Calculated defect formation energy, outward shift of the neighbours and maximum shift of a host atom of point defects in crystals that contain indium

We calculated the defect formation energy, outward shift of the neighbours and maximum shift of a host atom of 17 point defects in crystals that contain indium with PET-OMAD-S, using UPET, and collected the results in this table.

| crystal | crystal structure | defect | defect formation energy (eV) | mean outward shift of neighbours (Å) | max. shift of a host atom (Å) |
|---|---|---|---|---|---|
| GaInSbP | R3m | Ga vacancy, cell of 27 atoms | 0.3 | -0.5 | 2.27 |
| GaIn2As3 | I-4m2 | Ga vacancy, cell of 29 atoms | 3.0 | -0.3 | 0.32 |
| Ga3InSb4 | P-43m | Sb vacancy, cell of 31 atoms | 2.3 | -0.3 | 1.17 |
| In4SbAsP2 | Pmm2 | P-on-In antisite (next to 1 As, 2 P and 1 Sb), cell of 32 atoms | 1.7 | -0.2 | 0.24 |
| Ga4InSb5 | R3m | Ga-on-Sb antisite (site 3 of 5), cell of 30 atoms | 1.2 | -0.2 | 0.19 |
| ScInCu2O4 | P-3m1 | Sc-on-In antisite, −1% biaxial strain in the (0001) plane, cell of 32 atoms | -4.8 | 0.0 | 0.05 |
| Mg5In | P-62m | Mg vacancy (next to 3 In and 9 Mg), cell of 35 atoms | 0.5 | 0.0 | 0.12 |
| InSb | Cmcm | In vacancy (site 1 of 2), cell of 23 atoms | 0.8 | 0.0 | 1.17 |
| Sc3In2N5 | C2/m | N vacancy (next to 4 In and 2 Sc), cell of 29 atoms | 1.7 | 0.0 | 0.09 |
| In5CuSe8 | F-43m | Cu-on-Se antisite (next to 1 Cu and 3 In), cell of 28 atoms | 2.8 | 0.0 | 0.34 |
| Ti2InC | P6_3/mmc | C vacancy, cell of 31 atoms | 3.3 | 0.1 | 0.06 |
| In3Au2Sn | R3m | Au-on-In antisite (site 1 of 3), cell of 24 atoms | 0.3 | 0.1 | 0.14 |
| Ga4InCu3O8 | Pmm2 | Cu vacancy (site 1 of 3), cell of 31 atoms | 0.9 | 0.1 | 0.07 |
| Sc5InN6 | C2/m | N vacancy (next to 6 Sc), cell of 35 atoms | 4.1 | 0.1 | 0.10 |
| La3InC | Pm-3m | C vacancy, cell of 39 atoms | -0.6 | 0.1 | 0.12 |
| AlGaInSb2P | C222_1 | Sb-on-P antisite, cell of 24 atoms | 0.5 | 0.2 | 0.22 |
| Al3InC3 | P-6m2 | Al vacancy (4-fold site), cell of 27 atoms | 2.4 | 0.9 | 1.13 |

Among these, the N vacancy in Sc5InN6 has the highest defect formation energy (4.1 eV) and the Sc-on-In antisite in ScInCu2O4 has the lowest defect formation energy (-4.8 eV). In this table, the maximum shift of a host atom and the defect formation energy don't seem to be related in any clear way. For the 3 crystals that contain copper, the mean defect formation energy comes to -0.4 eV. The remaining crystals average 1.5 eV.

These are neutral defects, with energies given for exchange of atoms with the pure elements.